The table below collects the calculated elastic constant C33 and maximum zone-centre phonon frequency without LO shift of 11 crystals of space group R3m, obtained with PET-MAD-S 1.6 in UPET.

| crystal | C33 (GPa) | max. phonon at Γ, no LO shift (cm⁻¹) |
|---|---|---|
| CsKICl | 21.4 | 128.56 |
| Ga2AsP | 147.2 | 342.43 |
| NbRe3Te4S4 | 90.3 | 387.47 |
| BaSnNCl | 28.9 | 443.67 |
| Al4SiC2 | 199.9 | 826.25 |
| CdSnTeSe | 43.2 | 142.74 |
| SiGeSn2 | 105.8 | 334.91 |
| AlGa4As3N2 | 214.4 | 637.74 |
| Ge9C | 165.6 | 633.74 |
| TaNb3VN5 | 332.1 | 604.43 |
| Mg2SnPb2S5 | 109.5 | 330.42 |

As a rule, the elastic constant C33 tends to be higher where the maximum zone-centre phonon frequency without LO shift is higher. Against this tendency, BaSnNCl has a higher maximum zone-centre phonon frequency without LO shift than Mg2SnPb2S5 (443.67 cm⁻¹ against 330.42 cm⁻¹) but a lower elastic constant C33 (28.9 GPa against 109.5 GPa).